**Exercise: densities of states near the Fermi level of crystals that contain silicon**

This exercise uses calculated data for 7 crystals that contain silicon. The table gives densities of states near the Fermi level, obtained with r2SCAN in VASP 6.6.1. The crystal structures were relaxed beforehand with PBEsol. The mean atomic masses require no calculation. They are taken from the formulas.

```
crystal            DOS within 0.2 eV of the Fermi level (states/eV per atom)  mean atomic mass (u)
ZrNiSi2Ge2 (C2)                                                        0.525                  58.6
Hf3SiO4 (Imm2)                                                         0.373                  78.4
Ni6SiGe2 (P-62m)                                                       0.296                  58.4
VW2Si6 (Immm)                                                          0.287                  65.2
MgScPtSi (P6_3mc)                                                      0.250                  73.1
SrCd2Si2 (I4/mmm)                                                      0.218                  73.7
TaSi4C5 (P3m1)                                                         0.216                  35.3
```

Does the density of states near the Fermi level follow the mean atomic mass? For these crystals, no clear pattern emerges. Take ZrNiSi2Ge2 (mean atomic mass 58.6 u) and Ni6SiGe2 (mean atomic mass 58.4 u). These values are close. The densities of states near the Fermi level, 0.525 states/eV per atom and 0.296 states/eV per atom, are not.